**Crystals of space group P1: formation energy and band gap**

We report here the formation energy and band gap of 11 crystals of space group P1, each calculated with PBEsol in VASP. With PBEsol, calculated band gaps usually fall below the measured values. Some of these crystals exist only on paper, and calculations of this kind cannot tell whether all of them can be made.

```
crystal        formation energy (eV/atom)  band gap (eV)
ScTa2AlO8                         -3.1183          3.086
Hf3Si4GeO16                       -2.8890          4.690
KBa2Na3Sn2O8                      -1.8598          1.518
Th2Pb2IBr11                       -1.5094          2.932
MgZnSn6O8                         -1.4487          0.898
La9Pd4Pt2                         -0.7149          0.000
Al4Cu4Te3SeS4                     -0.5568          1.083
Zn6AlGa2BN8                       -0.2751          0.838
AuPtGe2Sn6                        -0.1719          0.000
Zn2Si2SbAsP2                      -0.1547          0.727
Ga2InSb3As2P4                      0.0462          0.000
```

Across the table, band gap and formation energy broadly move in opposite directions. For Zn6AlGa2BN8 and La9Pd4Pt2, the trend does not hold: the band gap is 0.838 eV for Zn6AlGa2BN8 and 0.000 eV for La9Pd4Pt2, whereas the formation energy is -0.2751 eV/atom and -0.7149 eV/atom, respectively, so the formation energy of Zn6AlGa2BN8 is higher. A mean formation energy of -2.3289 eV/atom is found for the 4 crystals that contain oxygen, and one of -0.4767 eV/atom for all others.